**Crystals of space group Pm: formation energy and effective electron mass**

The following 9 crystals of space group Pm are listed with their formation energy and effective electron mass, as calculated with PBEsol in the program Quantum ESPRESSO. Unlike the other columns, the mean atomic mass is not calculated but taken from the formula of each crystal.

| crystal | formation energy (eV/atom) | electron mass (mₑ) | mean atomic mass (u) |
|---|---|---|---|
| AlGaInB5N8 | -0.633 | 0.8 | 24 |
| Zr3Si3N8 | -1.221 | 0.9 | 34 |
| Si4GePbN8 | -0.550 | 0.5 | 36 |
| Y2GaBN4 | -1.084 | 1.0 | 39 |
| ScAl4Ga2InP8 | -0.504 | 0.6 | 41 |
| ZrHfTi2O8 | -3.323 | 1.0 | 41 |
| Al2Ga2AsP3 | -0.458 | 0.4 | 45 |
| CsRbGe2Br6 | -1.215 | 0.6 | 84 |
| ZnCd3Se4 | -0.570 | 0.1 | 90 |

As a rule, a higher formation energy goes with a smaller effective electron mass, though the pattern is not strict. ScAl4Ga2InP8 and ZnCd3Se4 go against this tendency. The formation energy of ScAl4Ga2InP8 is higher (-0.504 eV/atom against -0.570 eV/atom), while its effective electron mass is larger: 0.6 mₑ against 0.1 mₑ. Taking the 4 crystals that contain nitrogen as a group, their mean effective electron mass is 0.8 mₑ. The remaining crystals average 0.5 mₑ.